### Films that contain iodine: electron affinity, minimum direct gap, surface energy and ionisation energy

Listed below are 14 films that contain iodine together with their electron affinity, minimum direct gap, surface energy and ionisation energy, as calculated in VASP at the PBEsol level.

```
crystal         crystal structure    film  electron affinity (eV)  minimum direct gap (eV)  surface energy (J/m²)  ionisation energy (eV)
Cs3I2Br(100)                 Cmmm  15.7 Å                     1.4                     3.36                  0.128                    4.81
Li3ICl2(110)               I4/mmm  11.0 Å                     1.5                     4.92                  0.036                    6.30
Cs2RbI3(110)               I4/mmm   7.5 Å                     1.5                     3.96                  0.075                    5.51
KI(001)                 rock salt  10.5 Å                     1.7                     3.98                  0.096                    5.70
BaSrPI(11-20)                 R3m   9.2 Å                     2.0                     1.31                  0.599                    3.29
NaI(110)                rock salt   4.5 Å                     2.3                     3.49                  0.190                    5.82
Cs2NaScI6(110)              Fm-3m   8.4 Å                     3.3                     2.50                  0.115                    5.81
Hg2AsI(11-20)                 R3m   4.5 Å                     3.7                     2.06                  0.081                    5.64
Cd2PI(11-20)                 P3m1   6.5 Å                     3.9                     1.54                  0.281                    5.41
BiSI(010)                    Pnma   4.2 Å                     4.2                     2.29                  0.218                    6.44
AgI(110)                rock salt  12.7 Å                     4.4                     0.75                  0.284                    5.15
AgAsPI(110)                  Pmm2   5.5 Å                     4.5                     0.34                  0.096                    4.82
PtI2(001)                  P2_1/c   6.7 Å                     5.2                     0.41                  0.442                    5.51
Cs2SnI6(111)                Fm-3m  13.3 Å                     5.4                     0.25                  0.060                    5.62
```

As a general trend, a crystal with a larger minimum direct gap tends to have a smaller electron affinity. The trend does not hold for KI(001) and Cs3I2Br(100). Although the minimum direct gap of KI(001) is larger (3.98 eV against 3.36 eV), its electron affinity of 1.7 eV is larger than the 1.4 eV of Cs3I2Br(100). The minimum direct gap ranges from 0.25 eV for Cs2SnI6(111) up to 4.92 eV for Li3ICl2(110).